The lattice parameter c, mean nearest-neighbour distance and formation energy of 9 crystals of space group P4/mmm that contain nitrogen were obtained from LAK calculations run in VASP, and the results are tabulated here. The mean atomic mass was taken from the formula and was not calculated.

<table>
<tr><th>crystal</th><th>mean atomic mass (u)</th><th>c (Å)</th><th>mean nearest-neighbour distance (Å)</th><th>formation energy (eV/atom)</th></tr>
<tr><td>YScN2</td><td>40</td><td>4.75</td><td>2.3759</td><td>-1.91</td></tr>
<tr><td>HfTiCN</td><td>63</td><td>4.52</td><td>2.2252</td><td>-1.46</td></tr>
<tr><td>YAlN2</td><td>36</td><td>4.59</td><td>2.2955</td><td>-1.08</td></tr>
<tr><td>SrCa2SbN</td><td>61</td><td>5.19</td><td>2.6945</td><td>-1.08</td></tr>
<tr><td>ScInN2</td><td>47</td><td>4.66</td><td>2.3030</td><td>-0.98</td></tr>
<tr><td>YInN2</td><td>58</td><td>4.84</td><td>2.4183</td><td>-0.90</td></tr>
<tr><td>K2CaIN</td><td>52</td><td>4.65</td><td>2.8186</td><td>-0.68</td></tr>
<tr><td>Li5MoAs2N</td><td>33</td><td>3.98</td><td>2.2389</td><td>-0.49</td></tr>
<tr><td>GaInN2</td><td>53</td><td>4.50</td><td>2.2510</td><td>0.07</td></tr>
</table>

The calculated mean nearest-neighbour distance was largest for K2CaIN (2.8186 Å) and smallest for HfTiCN (2.2252 Å). The mean nearest-neighbour distance tended to follow the lattice parameter c. Crystals whose lattice parameter c was larger generally showed a larger mean nearest-neighbour distance. YScN2 and K2CaIN went against this. With a lattice parameter c of 4.75 Å, YScN2 exceeded K2CaIN, at 4.65 Å, yet the mean nearest-neighbour distance of YScN2 was 2.3759 Å and thus smaller than the 2.8186 Å of K2CaIN. Similar lattice parameters c did not mean similar mean nearest-neighbour distances. ScInN2 and K2CaIN had lattice parameters c of 4.66 Å and 4.65 Å but mean nearest-neighbour distances of 2.3030 Å and 2.8186 Å.